## Data set: density and volume per atom of crystals that contain aluminium

The unnamed code was used with r2SCAN to calculate the density and volume per atom of the 7 crystals that contain aluminium tabulated below. Mean atomic mass depends only on the formula, so it is listed as given rather than computed.

| crystal | structure | density (g/cm³) | mean atomic mass (u) | volume per atom (Å³) |
|---|---|---|---|---|
| LiAl2Rh | Heusler | 5.055 | 41.0 | 13.45 |
| Al2SiSnO7 | Cm | 4.238 | 28.4 | 11.14 |
| AlGa3InSb5 | R3m | 5.274 | 96.0 | 30.22 |
| ZrAl4C4 | P-3m1 | 3.864 | 27.5 | 11.80 |
| ZnAlCuAs2 | Pmmm | 5.202 | 61.2 | 19.52 |
| Ga3AlN4 | P-43m | 5.449 | 36.5 | 11.13 |
| YTiAl2O6 | I-42m | 4.982 | 28.7 | 9.56 |

As a rule, though not without exception, a higher mean atomic mass is accompanied by a higher density in this set. ZnAlCuAs2 and Ga3AlN4 go against this tendency. The mean atomic mass of ZnAlCuAs2 is higher (61.2 u compared with 36.5 u), but its density, at 5.202 g/cm³, is lower than the 5.449 g/cm³ of Ga3AlN4. Density is mean atomic mass over volume per atom, so the lower density of ZnAlCuAs2 comes from the extra room its atoms take up (19.52 Å³, against 11.13 Å³ for Ga3AlN4), even though they are heavier. The values of density span from 3.864 g/cm³ (ZrAl4C4) up to 5.449 g/cm³ (Ga3AlN4).